## Point defects in crystals that contain indium: change in volume per atom and substitution energy

Given below: change in volume per atom and substitution energy of 19 point defects in crystals that contain indium. All values were calculated with PET-MAD-S 1.6, using UPET.

| crystal | crystal structure | defect | change in volume (%) | substitution energy (eV) |
|---|---|---|---|---|
| InI | Cmcm | Cd-doped, cell of 28 atoms | -2.0 | 0.7 |
| Ga4InSb5 | R3m | Zn-doped, cell of 30 atoms | -0.4 | 0.2 |
| In3AgP2Se2 | P-4m2 | Si-doped, cell of 32 atoms | 0.4 | 1.5 |
| InAgS2 | Fdd2 | Pb-doped, −1% biaxial strain in the (110) plane, cell of 32 atoms | 2.4 | 0.4 |
| Ca4In4SbAs3 | R3m | Si-doped, cell of 48 atoms | -0.9 | 1.3 |
| In2Hg5Te8 | I-4m2 | Ga-doped, cell of 30 atoms | -1.1 | -0.6 |
| AlIn2SbAs2 | Imm2 | Ge-doped, cell of 30 atoms | -1.1 | 0.9 |
| AlGaIn2As4 | P3m1 | Si-doped, cell of 32 atoms | 0.0 | 1.4 |
| In3Ni2 | P-3m1 | Sn-doped, cell of 30 atoms | 0.0 | 0.2 |
| In2SbP | R3m | Cd-doped, cell of 28 atoms | -0.6 | 0.5 |
| AlInSbP | P3m1 | Sn-doped, cell of 36 atoms | 0.4 | 0.6 |
| GaIn2P3 | P3m1 | Ge-doped, cell of 24 atoms | -2.0 | 0.8 |
| InSb | Cmcm | Ge-doped, cell of 24 atoms | -0.1 | 0.7 |
| Ga3In2As5 | R3m | Cd-doped, cell of 30 atoms | -0.4 | 0.8 |
| Sc4InN3 | P6_3/mmc | V-doped, cell of 48 atoms | -1.1 | 1.9 |
| ScInN2 | Pmm2 | Sn-doped, cell of 24 atoms | -0.1 | 0.2 |
| InPt5P | P4/mmm | Zn-doped, cell of 28 atoms | -1.2 | 0.3 |
| In7Sb3As4 | C2 | Ga-doped, cell of 28 atoms | -1.5 | 0.0 |
| GaInAs2 | P3m1 | Zn-doped, −1.5% biaxial strain in the (0001) plane, cell of 36 atoms | -0.1 | 0.4 |

The substitution energy is highest for V-doped Sc4InN3 (1.9 eV) and lowest for Ga-doped In2Hg5Te8 (-0.6 eV). The change in volume per atom does not follow the substitution energy in any clear way.